Crystals that contain strontium: formation energy and minimum direct gap

For 11 crystals that contain strontium, the formation energy and minimum direct gap were calculated with PBEsol using VASP 6.6.1, and the results are collected in the following table.

\begin{tabular}{lrrr}
\hline
crystal & structure & formation energy (eV/atom) & minimum direct gap (eV) \\
\hline
Sr2Ca2SiGe & Pmn2\_1 & -0.557 & 0.367 \\
SrWS4 & I4\_1/a & -0.951 & 1.144 \\
SrPbO2 & Pma2 & -1.975 & 1.143 \\
SrSeO3 & P2\_1/m & -1.988 & 3.615 \\
SrW2O6 & C2/m & -2.442 & 1.320 \\
Sr2ZrPbO6 & P4/mmm & -2.533 & 1.270 \\
BaSrHfSnO6 & P4\_2/mmc & -2.909 & 3.465 \\
SrSc2ZrO6 & P4/mmm & -2.984 & 1.382 \\
SrCa4O5 & C2/m & -3.003 & 3.685 \\
BaSrZrHfO6 & P4\_2/m & -3.436 & 3.643 \\
Sr2ZrHfO6 & Pmna & -3.459 & 3.676 \\
\hline
\end{tabular}

In this set, Sr2Ca2SiGe stands at the top in formation energy, with -0.557 eV/atom, and Sr2ZrHfO6 at the bottom, with -3.459 eV/atom. Crystals with a larger minimum direct gap tend to have a lower formation energy, although the relation is not strict.

A case that does not fit is that of SrSeO3 and Sr2ZrPbO6. The minimum direct gap is 3.615 eV for SrSeO3 and 1.270 eV for Sr2ZrPbO6, and the formation energy is -1.988 eV/atom and -2.533 eV/atom, so the crystal with the larger minimum direct gap here has the higher formation energy. Grouping the table shows a difference in formation energy: a mean of -3.268 eV/atom for the 3 crystals that contain hafnium, and -2.054 eV/atom for the rest. The crystals SrSeO3 and BaSrZrHfO6 have nearly the same minimum direct gap (3.615 eV and 3.643 eV), but clearly different values of formation energy (-1.988 eV/atom and -3.436 eV/atom).